Table 1 lists the work function and density of states near the Fermi level of 14 films that contain nickel. I calculated all values with r2SCAN in VASP 6.6.1. The structures used here had been relaxed with PBE in advance.

| crystal | crystal structure | film | work function (eV) | DOS within 0.2 eV of the Fermi level (states/eV per atom) |
|---|---|---|---|---|
| NiRuSi4(101) | P4/mmm | 9.6 Å | 5.143 | 0.5 |
| CoNiSi4(110) | I4_1/amd | 5.7 Å | 4.986 | 0.5 |
| Ni2Pd2PtSi2Ge(010) | – | 12 Å, Pt at the surface | 4.939 | 0.5 |
| NiIrSi2(100) | Pmn2_1 | 5.2 Å | 4.877 | 0.4 |
| NiPdSiGe(010) | Pmn2_1 | 11.5 Å | 4.838 | 0.5 |
| CoNiSiGe(010) | Pmn2_1 | 10.6 Å | 4.826 | 0.7 |
| Ni3Pd2PtSi3(010) | Amm2 | 10.6 Å | 4.767 | 0.3 |
| NiPtGe2(010) | Pmc2_1 | 12.1 Å | 4.765 | 0.5 |
| NiCu2Pt(010) | C2/m | 8.0 Å | 4.700 | 1.0 |
| Ni3Si2Ge(001) | – | 8 Å, Ge at the surface | 4.642 | 0.4 |
| LuNi2B2C(100) | I4/mmm | 3.5 Å | 4.579 | 0.5 |
| TiAlNi2(110) | Heusler | 4.2 Å | 4.334 | 1.0 |
| MnNi(110) | CsCl type | 4.1 Å | 4.328 | 0.5 |
| Al5Ni(100) | C2/m | 20.0 Å | 4.131 | 0.4 |

In this set, the work function is largest for NiRuSi4(101) and smallest for Al5Ni(100), at 5.143 eV and 4.131 eV respectively. I see no systematic connection between the density of states near the Fermi level and the work function in these data. With work functions of 4.334 eV and 4.328 eV, TiAlNi2(110) and MnNi(110) are almost alike in this respect. Their densities of states near the Fermi level, however, are distinctly different: 1.0 states/eV per atom and 0.5 states/eV per atom.